**Crystals that contain lead: longitudinal speed of sound and elastic constant C13**

The longitudinal speed of sound and elastic constant C13 were calculated for 10 crystals that contain lead. The method is r2SCAN. The program is GPAW.

```
crystal             longitudinal speed of sound (km/s)  C13 (GPa)
Si2PbC3 (P6_3mc)                                 7.178      53.89
Rh3Pb2Te2 (R-3m)                                 3.539      51.22
MgSnPbS3 (P3m1)                                  4.497      47.28
Ga2CdPbAs4 (I-42m)                               4.097      45.68
Pb3TeSeS (P3m1)                                  3.315      37.29
MgSnPbTe3 (P3m1)                                 3.462      32.91
SiPb3 (P-4m2)                                    2.649      30.80
SrPb2 (CdI2 type)                                2.647      23.99
BaPb2 (CdI2 type)                                2.626      23.63
NaPb (P4/mmm)                                    2.669      16.10
```

The elastic constant C13 is highest for Si2PbC3 (53.89 GPa) and lowest for NaPb (16.10 GPa). Crystals with a higher longitudinal speed of sound mostly have a higher elastic constant C13. NaPb is an exception. Its longitudinal speed of sound is higher than that of SrPb2 (2.669 km/s against 2.647 km/s). But its elastic constant C13 is lower: 16.10 GPa against 23.99 GPa.